The table below lists the density of states near the Fermi level, mean nearest-neighbour distance and formation energy of 8 crystals of two elements, and every value in it was calculated with PBE in the unnamed plane-wave code.

```
crystal	structure	DOS within 0.2 eV of the Fermi level (states/eV per atom)	mean nearest-neighbour distance (Å)	formation energy (eV/atom)
Cu3W4	Fmm2	0.66	2.607	0.26
Ga3Ge2	R-3m	0.43	2.990	0.14
Fe4Ni	I4/m	0.88	2.470	0.02
In2Ag	I4/mcm	0.42	2.971	-0.03
FePd4	R-3m	1.18	2.681	-0.04
CuPt	R-3m	0.44	2.677	-0.16
CuO	wurtzite	1.21	1.929	-0.41
VO2	fluorite	0.69	2.056	-2.01
```

If we sort the table by mean nearest-neighbour distance, Ga3Ge2 comes out on top with 2.990 Å, and CuO sits at the bottom with 1.929 Å. The density of states near the Fermi level and the mean nearest-neighbour distance generally move in opposite directions here: where the density of states near the Fermi level is higher, the mean nearest-neighbour distance is usually smaller. An exception can be found in FePd4 and Cu3W4. With 1.18 states/eV per atom, FePd4 has a higher density of states near the Fermi level than Cu3W4 with 0.66 states/eV per atom, yet its mean nearest-neighbour distance (2.681 Å) is larger than the mean nearest-neighbour distance of Cu3W4 (2.607 Å).